Results for crystals that contain tin: density and formation energy

The density and formation energy of 15 crystals that contain tin were computed at the PBEsol level with the unnamed code. The table below gives the results.

| crystal | density (g/cm³) | formation energy (eV/atom) |
|---|---|---|
| WGeSn (C2/m) | 12.2 | 0.19 |
| Hf2GeSnC2 (Imm2) | 8.4 | 0.12 |
| NiCuAgSn (Pm) | 9.8 | 0.01 |
| CuAg5Sn2 (Pmm2) | 10.0 | -0.01 |
| Cu2Sn (P4/nmm) | 8.8 | -0.02 |
| In2Ag9Sn (P2/m) | 10.2 | -0.05 |
| Cd2Sn2AsP3 (C2) | 5.1 | -0.09 |
| CuPd3Sn2Bi2 (Pmm2) | 10.4 | -0.14 |
| ZrSn3Te8 (R-3m) | 6.6 | -0.26 |
| Sn3Te2Se (P-3m1) | 6.5 | -0.34 |
| CsRbSnI6 (F-43m) | 4.8 | -1.10 |
| SrSnS2 (P2_1/c) | 4.4 | -1.36 |
| SiSn2PbO8 (Cmmm) | 7.3 | -1.70 |
| Sc2SnPbO6 (P4/mmm) | 6.5 | -1.97 |
| SnSiO4 (I-4) | 3.3 | -2.08 |

The highest formation energy in the table belonged to WGeSn (0.19 eV/atom), the lowest to SnSiO4 (-2.08 eV/atom). The formation energy mostly rose with the density across the table.

CuPd3Sn2Bi2 (density 10.4 g/cm³, formation energy -0.14 eV/atom) and Hf2GeSnC2 (density 8.4 g/cm³, formation energy 0.12 eV/atom) did not fit: the crystal with the higher density had the lower formation energy. SiSn2PbO8 and Cd2Sn2AsP3 did not follow the tendency either. Although SiSn2PbO8 had the higher density, 7.3 g/cm³ to 5.1 g/cm³, its formation energy of -1.70 eV/atom was lower than the -0.09 eV/atom found for Cd2Sn2AsP3. The mean formation energy was -1.92 eV/atom for the 3 crystals that contain oxygen and -0.25 eV/atom for all other entries. The density hardly differed between ZrSn3Te8 (6.6 g/cm³) and Sc2SnPbO6 (6.5 g/cm³), while the formation energy did: -0.26 eV/atom against -1.97 eV/atom.

Not all of these crystals are necessarily obtainable in practice, and some are purely hypothetical. Calculations of this kind did not settle that question.